# A table of volume per atom and formation energy for crystals of space group P3m1 that contain tin

The table gives calculated volume per atom and formation energy for 14 crystals of space group P3m1 that contain tin. The calculations were done in SevenNet at the SevenNet-0 level. We did not need any calculation for the mean atomic mass, because it comes straight from the formula.

```json
[
  {"crystal": "SiGe4Sn3", "mean atomic mass (u)": 84, "volume per atom (Å³)": 27.8, "formation energy (eV/atom)": 0.072},
  {"crystal": "SiSn", "mean atomic mass (u)": 73, "volume per atom (Å³)": 27.2, "formation energy (eV/atom)": 0.176},
  {"crystal": "ZrSiSn2O8", "mean atomic mass (u)": 40, "volume per atom (Å³)": 26.5, "formation energy (eV/atom)": -2.102},
  {"crystal": "SiGe2Sn", "mean atomic mass (u)": 73, "volume per atom (Å³)": 25.6, "formation energy (eV/atom)": 0.054},
  {"crystal": "TiSiSn2O8", "mean atomic mass (u)": 37, "volume per atom (Å³)": 24.9, "formation energy (eV/atom)": -2.108},
  {"crystal": "SiGe6Sn", "mean atomic mass (u)": 73, "volume per atom (Å³)": 24.7, "formation energy (eV/atom)": 0.026},
  {"crystal": "Si3Sn", "mean atomic mass (u)": 51, "volume per atom (Å³)": 23.6, "formation energy (eV/atom)": 0.128},
  {"crystal": "Si5Sn", "mean atomic mass (u)": 43, "volume per atom (Å³)": 22.3, "formation energy (eV/atom)": 0.090},
  {"crystal": "CsTlSnF6", "mean atomic mass (u)": 63, "volume per atom (Å³)": 20.9, "formation energy (eV/atom)": -2.491},
  {"crystal": "Si3SnO8", "mean atomic mass (u)": 28, "volume per atom (Å³)": 19.8, "formation energy (eV/atom)": -2.383},
  {"crystal": "GeSn6C5", "mean atomic mass (u)": 70, "volume per atom (Å³)": 18.1, "formation energy (eV/atom)": 0.714},
  {"crystal": "ZnIn6SnN8", "mean atomic mass (u)": 62, "volume per atom (Å³)": 15.6, "formation energy (eV/atom)": 0.051},
  {"crystal": "Si7Ge4SnC4", "mean atomic mass (u)": 41, "volume per atom (Å³)": 15.3, "formation energy (eV/atom)": 0.178},
  {"crystal": "CoNiSn", "mean atomic mass (u)": 79, "volume per atom (Å³)": 13.8, "formation energy (eV/atom)": -0.055}
]
```

Knowing the mean atomic mass of a crystal in this table does not tell us much about its volume per atom. The 10 crystals that contain silicon have a mean volume per atom of 23.8 Å³, compared with 17.1 Å³ for the others. SiGe4Sn3 comes out with the largest volume per atom in the table, 27.8 Å³, while CoNiSn has the smallest, 13.8 Å³.